What follows is a table of 7 crystals that contain titanium with their density, maximum zone-centre phonon frequency without LO shift, formation energy and mean nearest-neighbour distance. None of the values is measured. All were calculated at the PBEsol level using Quantum ESPRESSO.

```
crystal    structure  density (g/cm³)  max. phonon at Γ, no LO shift (cm⁻¹)  formation energy (eV/atom)  mean nearest-neighbour distance (Å)
TiO2          P2_1/c              4.6                                780.77                     −3.1295                                1.911
NaTiCuN2       P-4m2              3.9                                546.56                     −0.6563                                2.108
Ba2HfTiO6       Amm2              7.3                                711.61                     −3.3337                                2.118
TiMoN2          Pmm2              7.4                                631.64                     −1.2976                                2.128
TiSi2           Cmcm              4.1                                467.26                     −0.6752                                2.485
TiMo       CsCl type              7.8                                248.27                     −0.0411                                2.707
TiPd       CsCl type              8.3                                175.75                     −0.4863                                2.713
```

As a rule, though not a strict one, the crystals with a higher maximum zone-centre phonon frequency without LO shift are those with a lower formation energy. TiO2 does not fit this tendency: its maximum zone-centre phonon frequency without LO shift is higher than that of Ba2HfTiO6 (780.77 cm⁻¹ against 711.61 cm⁻¹), yet its formation energy is higher (−3.1295 eV/atom against −3.3337 eV/atom). No crystal in the table exceeds TiMo in formation energy, which reaches −0.0411 eV/atom there, and none falls below Ba2HfTiO6, at −3.3337 eV/atom.